# Computed band gaps of crystals of space group I-42m

For 9 crystals of space group I-42m, the table gives the band gaps. The values come from calculations with r2SCAN, carried out in GPAW. A separate relaxation with PBEsol supplied the crystal structures. The column of mean atomic masses is taken from the formulas rather than computed.

```
crystal,mean atomic mass (u),band gap (eV)
TiAu4S4,107,0.23
TiCu4S4,48,1.60
ZnCu2GeTe4,97,0.00
Zr2GeSnO8,42,3.21
TiAg4S4,68,1.53
Zr2HfTiO8,45,3.88
CdCu2SnS4,61,0.27
Cu2HgSnSe4,95,0.00
MnCu2SnSe4,77,0.00
```

The band gap and the mean atomic mass broadly run in opposite directions. The tendency does not hold for TiAu4S4 and Cu2HgSnSe4. Although the band gap is larger for TiAu4S4, at 0.23 eV compared with 0.00 eV, its mean atomic mass of 107 u is higher than the 95 u of Cu2HgSnSe4. The 5 crystals that contain copper have a mean band gap of 0.37 eV. The others average 2.21 eV.

A calculation of this kind does not prove that a crystal can be made. Some of the crystals here exist only on paper.